For 9 crystals of space group Fm-3m that contain bromine, the table shows the minimum optical phonon frequency, lattice parameter a and maximum zone-centre phonon frequency without LO shift. These were obtained from PET-MAD-S 1.6 calculations in UPET 0.3.1.

| crystal | min. optical phonon at Γ (cm⁻¹) | a (Å) | max. phonon at Γ, no LO shift (cm⁻¹) |
|---|---|---|---|
| K2PbBrF6 | −108 | 9.68 | 487.2 |
| Cs2SeBrF6 | −38 | 9.67 | 462.7 |
| Ag2SeBr6 | −85 | 10.09 | 236.1 |
| Cs2CdPbBr6 | −35 | 11.47 | 176.3 |
| K6Br3N | −61 | 11.54 | 326.5 |
| Cs2InAgBr6 | −28 | 11.05 | 169.8 |
| Cs2TeBrF6 | −73 | 10.01 | 469.4 |
| Li3WBr6 | −163 | 10.34 | 253.6 |
| K2CuBiBr6 | −41 | 10.92 | 190.0 |

The lattice parameter a of K6Br3N is 11.54 Å, the largest in the table. The lattice parameter a of Cs2SeBrF6 is 9.67 Å, the smallest. In most cases, a higher maximum zone-centre phonon frequency without LO shift goes with a smaller lattice parameter a. Compare K6Br3N with K2CuBiBr6. The maximum zone-centre phonon frequency without LO shift is higher for K6Br3N (326.5 cm⁻¹) than for K2CuBiBr6 (190.0 cm⁻¹). Still, the lattice parameter a of K6Br3N is larger, at 11.54 Å against 10.92 Å. In this table, an imaginary frequency is listed as a negative number. Such a frequency shows that the structure is not stable in this form.